Below you'll find mean nearest-neighbour distance, Fermi velocity, density of states near the Fermi level and minimum optical phonon frequency for 11 crystals of two elements. These are calculated values. I used VASP with PBE+rVV10L.

```
crystal	structure	mean nearest-neighbour distance (Å)	mean Fermi velocity (×10⁵ m/s)	DOS within 0.2 eV of the Fermi level (states/eV per atom)	min. optical phonon at Γ (cm⁻¹)
La3In	Cu3Au type	3.5642	2.9	1.43	38.9
AuPd3	Cu3Au type	2.8089	2.9	1.28	123.4
TiAl	P4/mmm	2.8183	3.7	0.91	266.2
LiRh	WC type	2.6533	4.3	0.79	179.5
TiSi	Cmmm	2.6298	4.3	0.59	130.6
Al2Pt	antifluorite	2.5687	9.9	0.40	233.0
AuSn3	Cu3Au type	3.2612	9.1	0.39	19.6
CoSi2	fluorite	2.3157	7.4	0.35	329.6
YB2	P6/mmm	2.1673	6.1	0.32	350.7
Cu3Au	Cu3Au type	2.6600	8.5	0.31	118.8
LuB2	P6/mmm	2.1185	6.9	0.29	355.2
```

If you sort by minimum optical phonon frequency, the mean nearest-neighbour distance mostly drops as you go. A higher minimum optical phonon frequency tends to mean a smaller mean nearest-neighbour distance. TiAl and TiSi go against this. TiAl has the higher minimum optical phonon frequency of the two (266.2 cm⁻¹ against 130.6 cm⁻¹), but its mean nearest-neighbour distance is larger: 2.8183 Å against 2.6298 Å.